Crystals of space group Pmm2 and their calculated minimum optical phonon frequencies

Calculated values of the minimum optical phonon frequencies are reported for 16 crystals of space group Pmm2. LAMMPS 22 Jul 2025 was used throughout, with EAM as the method. The mean atomic mass was obtained from the formula and not from the calculations.

| crystal | mean atomic mass (u) | min. optical phonon at Γ (cm⁻¹) |
|---|---|---|
| Fe2Co2Ni3Pt | 75.09 | 110.8 |
| AlCoNiPt | 84.92 | 102.5 |
| TiCu6W | 76.62 | 50.5 |
| Fe3Pd5 | 87.45 | 82.3 |
| Fe3Co4Pd4Pt | 85.34 | 77.5 |
| Fe2Ni2Pd3Pt | 92.93 | 100.8 |
| NiCu5AgPt | 84.92 | 90.5 |
| Fe2CoNi4Pt | 75.06 | 112.1 |
| Cu2AgAu | 107.98 | 62.6 |
| ZrCu6Mo | 71.06 | 60.7 |
| Fe4Ni2PdPt | 80.28 | 99.6 |
| CoCuAg2 | 84.55 | 83.7 |
| FeCoPd | 73.73 | 68.4 |
| Co3Ni2Pd3 | 76.68 | 50.5 |
| Fe2Ni2PdPt3 | 115.09 | 85.7 |
| Co4Ni5Cu3 | 59.99 | 103.9 |

- Nearly the same minimum optical phonon frequency is calculated for AlCoNiPt (102.5 cm⁻¹) and Co4Ni5Cu3 (103.9 cm⁻¹), while the values of the mean atomic mass, 84.92 u and 59.99 u, are clearly different.
- When the mean atomic mass is compared with the minimum optical phonon frequency, no clear pattern emerges.
- For the 8 crystals that contain platinum, the minimum optical phonon frequency averages 97.4 cm⁻¹, against 70.3 cm⁻¹ for all other entries.